The table lists the defect formation energy, outward shift of the neighbours, maximum shift of a host atom and density of states near the Fermi level of 10 rhodium vacancies, calculated with PBEsol in GPAW.

| crystal | crystal structure | defect | defect formation energy (eV) | mean outward shift of neighbours (Å) | max. shift of a host atom (Å) | DOS within 0.4 eV of the Fermi level (states/eV per atom) |
|---|---|---|---|---|---|---|
| Nb3Rh | Pm-3n | Rh vacancy, cell of 31 atoms | 4.58 | 0.0 | 0.02 | 0.973 |
| RhMo | R-3m | Rh vacancy, −1% biaxial strain in the (0001) plane, cell of 31 atoms | 3.02 | 0.0 | 0.03 | 1.005 |
| Al5Rh | Amm2 | Rh vacancy, cell of 35 atoms | 2.70 | 0.0 | 0.21 | 0.412 |
| RhB | NiAs type | Rh vacancy, cell of 31 atoms | 2.25 | 0.0 | 0.07 | 0.181 |
| AlRh3 | P6_3/mmc | Rh vacancy, cell of 23 atoms | 1.75 | 0.0 | 0.05 | 1.048 |
| Li4RhH4 | I4/m | Rh vacancy, cell of 35 atoms | 1.67 | 0.4 | 0.41 | 0.124 |
| Li2GaRh | F-43m | Rh vacancy, cell of 31 atoms | 1.18 | 0.0 | 0.21 | 0.347 |
| Rh3Si2 | P-3m1 | Rh vacancy (11-fold site), cell of 29 atoms | 1.11 | -0.1 | 0.22 | 0.289 |
| RhTe | NiAs type | Rh vacancy, cell of 31 atoms | -0.05 | 0.0 | 0.14 | 0.630 |
| RhTe2 | Pa-3 | Rh vacancy, cell of 23 atoms | -0.28 | 0.0 | 0.07 | 0.513 |

The highest density of states near the Fermi level in the table belongs to the Rh vacancy in AlRh3 (1.048 states/eV per atom), the lowest to the Rh vacancy in Li4RhH4 (0.124 states/eV per atom). As a tendency, density of states near the Fermi level and maximum shift of a host atom move in opposite directions across these crystals. The Rh vacancy in Al5Rh has a higher density of states near the Fermi level than the Rh vacancy in RhB (0.412 states/eV per atom against 0.181 states/eV per atom), yet its maximum shift of a host atom is larger: 0.21 Å against 0.07 Å.

Neutral defects are assumed throughout, and atoms are exchanged with the pure elements in computing their energies.